Volume per atom and minimum direct gap of crystals of space group C2/m

This table gathers calculated values of the volume per atom and minimum direct gap for 9 crystals of space group C2/m. All of them come from r2SCAN calculations run in VASP.

```
crystal    volume per atom (Å³)  minimum direct gap (eV)
LiO                       8.735                      3.4
SiGe2SnO8                 9.572                      2.7
HfSiSn2O8                10.998                      3.2
Y3ScGa2N6                12.410                      1.7
GaSbO4                   12.447                      2.2
Hg2Pb3S5                 24.440                      0.8
Sn2Pb3S5                 25.842                      0.2
KAu3S2                   26.350                      1.5
ZnPb4Te5                 32.913                      0.9
```

The two properties tend to move in opposite directions: where the volume per atom is larger, the minimum direct gap is usually smaller. One exception is KAu3S2 compared with Hg2Pb3S5. Although the volume per atom of KAu3S2 is larger, at 26.350 Å³ against 24.440 Å³, its minimum direct gap of 1.5 eV is larger than the 0.8 eV of Hg2Pb3S5. The comparison of ZnPb4Te5 with Sn2Pb3S5 gives another exception. Although the volume per atom of ZnPb4Te5 is larger at 32.913 Å³, against 25.842 Å³ for Sn2Pb3S5, its minimum direct gap of 0.9 eV is larger than the 0.2 eV found for Sn2Pb3S5. For Sn2Pb3S5 and KAu3S2, the volume per atom is almost equal, at 25.842 Å³ and 26.350 Å³, whereas the minimum direct gap is clearly different, at 0.2 eV and 1.5 eV. These calculations leave open whether all the crystals can be made, since some of them have so far existed only on paper.